We calculated the maximum gap near the Fermi level and outward shift of the neighbours of 20 point defects in crystals that contain oxygen with PBE, running the calculations in VASP. The table gathers the results.

```
crystal     crystal structure                                               defect  max. gap near the Fermi level (eV)  mean outward shift of neighbours (Å)
LiCrO2                   C2/m                          O vacancy, cell of 31 atoms                                1.28                                   0.0
LuTaO4                   C2/c                         Ta vacancy, cell of 23 atoms                                3.31                                   0.2
AlGa2InO6                  Cm           O vacancy (next to 2 Al), cell of 29 atoms                                2.07                                   0.1
SiGeSn2O8                Cmm2            O vacancy (site 2 of 4), cell of 23 atoms                                1.98                                   0.2
Zn2CdO3                  P3m1  O vacancy (next to 3 Cd and 1 Zn), cell of 23 atoms                                0.91                                  -0.1
LiMg6GaO8              P4/mmm           O vacancy (next to 6 Mg), cell of 31 atoms                                0.86                                   0.0
Hf3GeO8                 P-43m                         Hf vacancy, cell of 23 atoms                                4.14                                   0.2
HfTiPb2O6                Pmm2           O vacancy (next to 2 Ti), cell of 29 atoms                                1.41                                   0.2
ZrP2H2O6                    –                   P vacancy, sheet, cell of 32 atoms                                2.47                                  -0.5
Cu2O                    Pn-3m                         Cu vacancy, cell of 23 atoms                                0.56                                  -0.1
Li2O             antifluorite                         Li vacancy, cell of 47 atoms                                5.16                                   0.1
MgO                 rock salt                          O vacancy, cell of 31 atoms                                3.01                                   0.0
Mg2Cd3O5                 C2/m  O vacancy (next to 2 Cd and 4 Mg), cell of 29 atoms                                1.14                                  -0.1
AlInCu2O4                R-3m                         Cu vacancy, cell of 31 atoms                                1.06                                   0.1
MgZn2O3                Cmc2_1                  Zn-on-Mg antisite, cell of 24 atoms                                1.23                                   0.0
Mg3Zn2CdO6                 Pm           Mg vacancy (site 1 of 3), cell of 23 atoms                                1.32                                   0.3
SiGeO4                    I-4                          O vacancy, cell of 29 atoms                                4.26                                  -0.3
ZnO                 rock salt                         Zn vacancy, cell of 31 atoms                                0.82                                   0.2
TaAsO5                   Pnma                  As-on-Ta antisite, cell of 28 atoms                                1.59                                  -0.1
Mg5ZnO6                  C2/m  O vacancy (next to 5 Mg and 1 Zn), cell of 23 atoms                                2.50                                   0.0
```

For outward shift of the neighbours and maximum gap near the Fermi level, this table shows no clear relation. Splitting the table helps here. Crystals that contain germanium, 3 in all, average 3.46 eV in maximum gap near the Fermi level, and the rest average 1.81 eV.